**Computed density and volume per atom across crystals of space group Pmm2 that contain tin**

For this table we calculated the density and volume per atom of 8 crystals of space group Pmm2 that contain tin, using MACE-MPA-0 as implemented in MACE. Unlike the other columns, the mean atomic mass is worked out from the formula alone.

```
crystal         density (g/cm³)  mean atomic mass (u)  volume per atom (Å³)
HfSi2Ge3Sn2O16              6.3                  39.4                 10.32
SrSnS2                      4.2                  67.6                 27.04
Ni3Cu3Sn2                   9.2                  75.5                 13.60
ZnSnSbP                     5.1                  84.2                 27.50
Ba10Al10InSn                4.3                  85.3                 32.68
Cu3Pd3Sn2                  10.0                  93.4                 15.55
Cd2Sn2TeSe2S                6.1                  97.5                 26.34
In3Pt3Sn2                  10.6                 145.9                 22.94
```

Crystals with a higher density tend to have a smaller volume per atom, though not in every case. An example that goes the other way: the density of In3Pt3Sn2 (10.6 g/cm³) is higher than that of HfSi2Ge3Sn2O16 (6.3 g/cm³), and still In3Pt3Sn2 has a larger volume per atom, 22.94 Å³ compared with 10.32 Å³. Why is In3Pt3Sn2 denser than HfSi2Ge3Sn2O16 despite its larger volume per atom? Its atoms are heavier on average (145.9 u against 39.4 u), and that outweighs the extra volume. Among the crystals in the table, In3Pt3Sn2 has the highest density at 10.6 g/cm³, and SrSnS2 has the lowest at 4.2 g/cm³.